**Table of change in volume per atom and distance to the site's neighbours for point defects in crystals that contain cobalt**

The table below lists the change in volume per atom and distance to the site's neighbours of 11 point defects in crystals that contain cobalt, all calculated with MACE-MPA-0 in MACE.

```
crystal,crystal structure,defect,change in volume (%),mean distance to neighbours (Å)
Ti4Co7Ge6,Im-3m,14.3% Au,4.1,2.5425
LiCo2O4,P2/m,12.5% Fe,2.7,1.9800
Ti3Co3Si2Ge,P-6,"Sb-doped, cell of 27 atoms",2.6,2.6559
Al2CoRu,R-3m,"Pd-doped, cell of 32 atoms",1.2,2.7454
ZrCoSb,half-Heusler,"Pb-doped, cell of 24 atoms",0.9,2.6990
Co4Si3Ge,R3,"Cu-doped, cell of 32 atoms",0.8,2.5864
LiCo2,P6_3/mmc,12.5% Ni,0.7,2.4123
FeCo2Ge,Heusler,"Ni-doped, cell of 32 atoms",0.1,2.4908
TiNbCo4,F-43m,"Ni-doped, cell of 24 atoms",0.1,2.3987
HfCo2Si2,I4/mmm,10% Fe,0.1,2.2324
TaNbCo6,P4/mmm,"Mo-doped, cell of 32 atoms",-0.6,2.5438
```

The change in volume per atom spans the range from -0.6 % for Mo-doped TaNbCo6 to 4.1 % for Ti4Co7Ge6 with 14.3% Au. For this set of crystals there is no obvious connection between the distance to the site's neighbours and the change in volume per atom.

The mean change in volume per atom is 2.3 % among the 3 crystals that contain titanium and 0.7 % among the rest. A similar distance to the site's neighbours does not mean a similar change in volume per atom. Ti4Co7Ge6 with 14.3% Au and Mo-doped TaNbCo6 have 2.5425 Å and 2.5438 Å for the distance to the site's neighbours, but 4.1 % and -0.6 % for the change in volume per atom.